**Table of Fermi velocities for crystals that contain boron**

Listed here are 7 crystals that contain boron together with their Fermi velocities, as calculated in FLEUR MaX-R8.1 at the PW91 level. Structural relaxation was carried out separately, with PBE, before these values were calculated. The mean atomic mass column is derived from the formula, not from the calculations.

| crystal | mean atomic mass (u) | mean Fermi velocity (×10⁵ m/s) |
|---|---|---|
| FePtB2 (Amm2) | 68.1 | 3.52 |
| FePdB2 (Amm2) | 46.0 | 3.64 |
| NbVBC (R3m) | 41.7 | 3.60 |
| MnFeB2 (Amm2) | 33.1 | 2.99 |
| VB (rock salt) | 30.9 | 4.21 |
| VB (Cmcm) | 30.9 | 3.82 |
| MgB2 (P6/mmm) | 15.3 | 8.29 |

Of the crystals listed, MgB2 has the highest Fermi velocity (8.29 ×10⁵ m/s) and MnFeB2 the lowest (2.99 ×10⁵ m/s). Where the Fermi velocity is higher, the mean atomic mass is usually lower, although the relation is not strict. FePdB2 and MnFeB2 run against this trend. The Fermi velocity of FePdB2 is higher (3.64 ×10⁵ m/s versus 2.99 ×10⁵ m/s), while its mean atomic mass is higher (46.0 u versus 33.1 u). The 3 crystals that contain iron have a mean Fermi velocity of 3.38 ×10⁵ m/s. For the remainder the mean is 4.98 ×10⁵ m/s.